For 13 crystals of space group Amm2 that contain oxygen, the table gives band gap and net spin moment per atom as calculated with PBE in GPAW. The mean atomic mass follows directly from each formula.

```
crystal        mean atomic mass (u)  band gap (eV)  net moment per atom (μB)
NbFePb2O6                      65.9            0.0                      0.44
IrWO5                          65.2            0.0                      0.00
LaLu2FeO6                      64.1            0.9                      0.50
TiFeBi2O6                      61.8            0.1                      0.40
ZrHf2MoO8                      56.0            0.8                      0.17
KHf2FeO6                       54.8            0.6                      0.50
Ba2NbFeO6                      51.9            0.0                      0.43
Ba4Nb2AlFeO12                  50.5            0.4                      0.25
BaCaRu2O6                      47.6            0.0                      0.38
ZrCo2WO8                       43.4            0.1                      0.67
MgCuO2                         30.0            0.0                      0.00
V2AsPO8                        28.0            0.0                      0.33
MgFeS2O8                       22.7            0.2                      0.33
```

Across this table, band gap and net spin moment per atom are not clearly related. With PBE, calculated band gaps tend to fall short of measured ones.